## Overview of volume per atom and band gap in crystals of space group Imm2

For 14 crystals of space group Imm2, the volume per atom and band gap were calculated with r2SCAN using VASP 6.6.1, and the results are given below.

```
crystal	volume per atom (Å³)	band gap (eV)
AlGa2In2Sb5	31.45	0.337
Al2GaSb2P	26.07	0.717
MgZn2Se2S	22.70	2.363
Ga2InP3	21.93	1.700
SnSiO4	21.17	3.534
Si4SnC	18.52	0.000
TiAu7Pt	17.20	0.000
B5Sb3As2	16.32	0.789
Al3SbN2	14.39	0.000
NaLaHf2O6	13.13	4.670
BaSi6N8	11.97	3.774
Cd3Cu4O7	11.64	0.000
HfTi2NbO8	11.33	0.000
SiGeSn2O8	10.36	2.500
```

In this table, volume per atom and band gap show no clear relation.